## Crystals that contain platinum: maximum atomic spin moments

For 9 crystals that contain platinum, the maximum atomic spin moments were calculated with LDA, using FLEUR. The results are given in the following table. The crystal structures had been relaxed beforehand with r2SCAN. The mean atomic mass required no calculation of the crystal and was obtained from the formula alone.

| crystal | mean atomic mass (u) | max. spin moment of an atom (μB) |
|---|---|---|
| NiPt3 (Cu3Au type) | 160.98 | 0.7 |
| FePt3 (Cu3Au type) | 160.27 | 3.1 |
| NiPt2Rh (P3m1) | 137.94 | 0.8 |
| MnPt (P4/mmm) | 125.01 | 3.4 |
| Al2Ni2Cu3Pt3 (Pm) | 94.72 | 0.3 |
| Fe6CoPt (P4/mmm) | 73.64 | 2.7 |
| Fe12CoNiPt2 (I4/mmm) | 73.62 | 2.7 |
| Fe6NiPt (P4/mmm) | 73.61 | 2.7 |
| Al6Co3PtRu2 (P4/mmm) | 61.33 | 0.0 |

For these crystals, the maximum atomic spin moment was not a useful guide to the mean atomic mass, as the two showed no clear relation. The maximum atomic spin moment was largest for MnPt, at 3.4 μB, and smallest for Al6Co3PtRu2, at 0.0 μB. For the rest of the table the mean maximum atomic spin moment was 1.0 μB, whereas for the 4 crystals that contain iron it was 2.8 μB.